## The volume per atom and band gap of crystals that contain phosphorus

Calculations with r2SCAN in the unnamed plane-wave code supplied the volume per atom and band gap for the 12 crystals that contain phosphorus listed here.

```
crystal            volume per atom (Å³)  band gap (eV)
BaMgPF (P4/nmm)                    22.2           2.13
AlP (zinc blende)                  20.6           1.93
AlGa3P4 (Cm)                       20.3           1.90
GaP (wurtzite)                     20.2           1.74
Ga4AsP3 (I-42m)                    20.8           1.70
GaP (Cmcm)                         18.5           0.00
InP3 (R-3m)                        20.4           0.00
Cd2P3 (P-3m1)                      22.7           0.00
PtP (zinc blende)                  18.9           0.00
Ge2P3 (P-3m1)                      19.3           0.00
Sn2P (rutile)                      28.0           0.00
HgP (zinc blende)                  24.7           0.00
```

The largest volume per atom in the table belongs to Sn2P (28.0 Å³), the smallest to GaP (Cmcm) (18.5 Å³). No consistent connection between volume per atom and band gap can be read from these values. Similar volumes per atom of 20.2 Å³ and 20.4 Å³ conceal a clear difference in band gap between GaP (wurtzite) and InP3: 1.74 eV compared with 0.00 eV.